## Computed lattice thermal conductivity at 300 K and band gap across crystals of space group Imma

All 9 crystals of space group Imma in the table were run with PBEsol in the unnamed code, and the columns give lattice thermal conductivity at 300 K and band gap.

| crystal | lattice thermal conductivity at 300 K (W/(m K)) | band gap (eV) |
|---|---|---|
| PtSnSe4 | 7.9 | 0.226 |
| Cd2SnO4 | 8.2 | 0.261 |
| PtSnS4 | 14.4 | 0.650 |
| Zn2SnO4 | 12.3 | 0.920 |
| GaInCdO4 | 11.4 | 1.130 |
| InGaZnO4 | 13.4 | 1.625 |
| Ca2SnO4 | 11.8 | 2.119 |
| MgGaInO4 | 15.2 | 2.205 |
| Mg2SnO4 | 21.6 | 2.687 |

Mostly, the crystals with a higher lattice thermal conductivity at 300 K also show a larger band gap. Against the tendency, PtSnS4 and Ca2SnO4 stand the other way round in band gap: PtSnS4 has the higher lattice thermal conductivity at 300 K (14.4 W/(m K) vs. 11.8 W/(m K)), but a band gap of 0.650 eV, which is smaller than 2.119 eV. The largest band gap in the table belongs to Mg2SnO4 at 2.687 eV, and the smallest to PtSnSe4 at 0.226 eV. Calculations like these do not show whether all of these crystals can actually be made, and some exist only on paper.